Crystals with the Heusler structure: Fermi velocity, lattice parameter a and density of states near the Fermi level

This table holds Fermi velocity, lattice parameter a and density of states near the Fermi level for 9 crystals with the Heusler structure. The values come from PBEsol calculations run in Quantum ESPRESSO.

```
crystal  mean Fermi velocity (×10⁵ m/s)  a (Å)  DOS within 0.2 eV of the Fermi level (states/eV per atom)
MgZn2Ag                            12.7   6.31                                                      0.238
LiIr2Sn                             9.3   6.14                                                      0.268
MgAlIr2                             9.4   6.05                                                      0.277
MgAg2Au                            12.5   6.48                                                      0.290
TaNi2Pb                             4.7   6.20                                                      0.465
YCdAu2                              7.4   6.85                                                      0.514
MnGaNi2                             4.2   5.71                                                      0.675
HfGaNi2                             3.6   6.00                                                      0.700
GaFe2Co                             2.7   5.67                                                      1.114
```

There is a tendency for the Fermi velocity to be higher in crystals whose lattice parameter a is larger. An exception appears with TaNi2Pb (lattice parameter a 6.20 Å, Fermi velocity 4.7 ×10⁵ m/s) and MgAlIr2 (lattice parameter a 6.05 Å, Fermi velocity 9.4 ×10⁵ m/s): the crystal with the larger lattice parameter a, TaNi2Pb, has the lower Fermi velocity. Likewise, YCdAu2 has a larger lattice parameter a than MgZn2Ag (6.85 Å and 6.31 Å), but the Fermi velocity of YCdAu2 is lower, at 7.4 ×10⁵ m/s for YCdAu2 against 12.7 ×10⁵ m/s for MgZn2Ag. YCdAu2 tops the table in lattice parameter a with 6.85 Å, while GaFe2Co comes last with 5.67 Å. Of the crystals in the table, 3 contain gallium. Their mean lattice parameter a is 5.79 Å, and that of the others is 6.34 Å.